For 12 crystals of space group P-42m that contain selenium I calculated the density and lattice parameter a with PBEsol, using Quantum ESPRESSO, and collected the results below. Mean atomic mass is listed for reference. It follows from the formula.

| crystal | mean atomic mass (u) | density (g/cm³) | a (Å) |
|---|---|---|---|
| In2CdSe4 | 94.0 | 5.55 | 5.774 |
| In5CuSe8 | 90.7 | 5.56 | 5.759 |
| TaCu2AgSe4 | 91.5 | 6.37 | 5.635 |
| Mg4Te2SeS | 57.9 | 3.38 | 6.130 |
| ZrHf3Se8 | 104.9 | 7.54 | 6.481 |
| Zn4Te2SeS | 78.5 | 5.38 | 5.795 |
| LiTaCu2Se4 | 78.9 | 5.47 | 5.579 |
| TaCuAg2Se4 | 97.0 | 6.20 | 6.046 |
| Tl5CuSe8 | 122.7 | 7.20 | 5.863 |
| NaLiTiCu2Se4 | 57.9 | 4.20 | 5.699 |
| Zn4TeSe2S | 72.4 | 5.26 | 5.673 |
| Hg4Te2SeS | 146.1 | 7.87 | 6.276 |

Hg4Te2SeS has the highest density in the table at 7.87 g/cm³, and Mg4Te2SeS the lowest at 3.38 g/cm³. There is a rough trend. A higher density usually comes with a higher mean atomic mass. Compare In5CuSe8 and In2CdSe4: In5CuSe8 has a density of 5.56 g/cm³ and In2CdSe4 one of 5.55 g/cm³, so In5CuSe8 has the higher density. Its mean atomic mass is lower, though: 90.7 u for In5CuSe8, 94.0 u for In2CdSe4. For reference: density equals mean atomic mass over volume per atom. Taking u and Å³ and multiplying by 1.6605 converts the result to g/cm³.